# Computed band gaps of selected crystals of space group Fm-3m

Using MS2 in GPAW 26.7.0, I worked out the band gaps for 12 crystals of space group Fm-3m, and these calculated values make up the table below. Prior to the calculations reported here, each structure was relaxed with r2SCAN. The mean atomic mass is fixed by the formula, so it is not one of the calculated results.

| crystal | band gap (eV) | mean atomic mass (u) |
|---|---|---|
| CaV2O6 | 0.18 | 26.44 |
| SrV2O6 | 0.18 | 31.72 |
| Na3YBr6 | 3.65 | 63.73 |
| MgV2O6 | 0.21 | 24.69 |
| Ba2NbSnO6 | 0.00 | 58.23 |
| Rb2SnCl6 | 3.10 | 55.82 |
| Cs2SnCl6 | 3.24 | 66.36 |
| YF3 | 6.30 | 36.48 |
| In2SnF6 | 3.18 | 51.37 |
| Rb2WCl6 | 0.00 | 63.05 |
| Cs2SnF6 | 6.40 | 55.39 |
| K2WCl6 | 0.00 | 52.75 |

Na3YBr6 (mean atomic mass 63.73 u) and Rb2WCl6 (mean atomic mass 63.05 u) are nearly identical in mean atomic mass but not in band gap, which is 3.65 eV and 0.00 eV respectively. No clear trend links the band gap to the mean atomic mass in this set of results. Taking the 3 crystals that contain fluorine on their own gives a mean band gap of 5.29 eV, while the rest of the table averages 1.17 eV.